## Table of density of states near the Fermi level, product of resistivity and mean free path and Drude plasma energy for crystals of the CsCl type

This entry holds the density of states near the Fermi level, product of resistivity and mean free path and Drude plasma energy of 8 crystals of the CsCl type, as calculated with PBE in VASP 6.6.1. Unlike the other columns, the mean atomic mass is taken from the formula rather than calculated.

```
crystal  DOS within 0.2 eV of the Fermi level (states/eV per atom)  mean atomic mass (u)  resistivity × mean free path (×10⁻¹⁶ Ω m²)  Drude plasma energy (eV)
AuW                                                          1.302                   190                                        6.12                       5.9
CuPd                                                         0.664                    85                                        9.61                       5.7
MnGa                                                         0.880                    62                                        9.64                       4.4
LuMg                                                         1.099                   100                                       10.13                       4.7
LaZn                                                         1.070                   102                                       11.68                       4.7
YAu                                                          0.604                   143                                       12.44                       5.2
CaPd                                                         0.390                    73                                       16.83                       4.7
ZrRu                                                         0.304                    96                                       17.07                       4.7
```

AuW has the highest density of states near the Fermi level here, at 1.302 states/eV per atom, and ZrRu the lowest, at 0.304 states/eV per atom. Broadly, a higher density of states near the Fermi level comes with a smaller product of resistivity and mean free path in this table, although the pattern is not strict. LuMg and CuPd go against this tendency. LuMg has the higher density of states near the Fermi level (1.099 states/eV per atom against 0.664 states/eV per atom), yet its product of resistivity and mean free path is larger (10.13 ×10⁻¹⁶ Ω m² against 9.61 ×10⁻¹⁶ Ω m²).